The table lists the density of states near the Fermi level and maximum atomic spin moment of 16 crystals of two elements, calculated with PBE in FLEUR. The crystal structures had been relaxed beforehand with PBEsol.

| crystal | structure | DOS within 0.2 eV of the Fermi level (states/eV per atom) | max. spin moment of an atom (μB) |
|---|---|---|---|
| VC | WC type | 0.779 | 0.462 |
| Co3Sn2 | R-3m | 1.112 | 0.483 |
| NiCl | rock salt | 0.733 | 0.881 |
| ZnCo | WC type | 1.095 | 1.403 |
| CoCu3 | R-3m | 0.620 | 1.552 |
| TiCo | P-3m1 | 1.340 | 1.835 |
| CoPt | Imm2 | 1.039 | 1.937 |
| GaFe3 | P6_3/mmc | 0.697 | 2.166 |
| Mn3Se2 | P4mm | 0.737 | 2.444 |
| FeCu | P4/mmm | 0.642 | 2.453 |
| FeNi2 | I4/mmm | 0.807 | 2.564 |
| Fe3Pb | Fm-3m | 0.855 | 2.619 |
| MnPb | P2_13 | 0.908 | 3.163 |
| MnNi | CsCl type | 0.777 | 3.349 |
| LaSm | R-3m | 4.165 | 5.791 |
| GdS | rock salt | 0.771 | 6.883 |

Within this set, the maximum atomic spin moment shows no consistent dependence on the density of states near the Fermi level. Of the crystals listed, 5 contain cobalt. Their mean maximum atomic spin moment is 1.442 μB, while that of the others is 2.980 μB.